## Calculated mean nearest-neighbour distance and surface energy of films with (100) faces

This table gives calculated values, not measured ones: the mean nearest-neighbour distance and surface energy of 9 films with (100) faces, obtained with MACE-MPA-0 in MACE 0.3.16.

```
crystal          crystal structure    film  mean nearest-neighbour distance (Å)  surface energy (J/m²)
Ni2B(100)                   I4/mcm   9.9 Å                               2.0477                    3.4
FeCo(100)                     C2/m   4.2 Å                               2.4293                    2.6
HfSiTe(100)                 P4/nmm   9.1 Å                               2.6810                    1.4
SrZrGa2Ag2(100)               Imm2   8.6 Å                               2.7444                    1.0
Al2PN(100)                   P-4m2  16.0 Å                               2.0607                    0.8
HfVO4(100)                 P-42_1m   7.0 Å                               1.8876                    0.8
AlPO4(100)                     I-4   5.1 Å                               1.5815                    0.5
SrCu2Sb2(100)               P4/nmm   4.5 Å                               2.7054                    0.5
RbO(100)                      Immm  12.5 Å                               2.1532                    0.4
```

The mean nearest-neighbour distance does not follow the surface energy in any clear way here. AlPO4(100) marks the lower end of the mean nearest-neighbour distance values with 1.5815 Å, and SrZrGa2Ag2(100) the upper end with 2.7444 Å.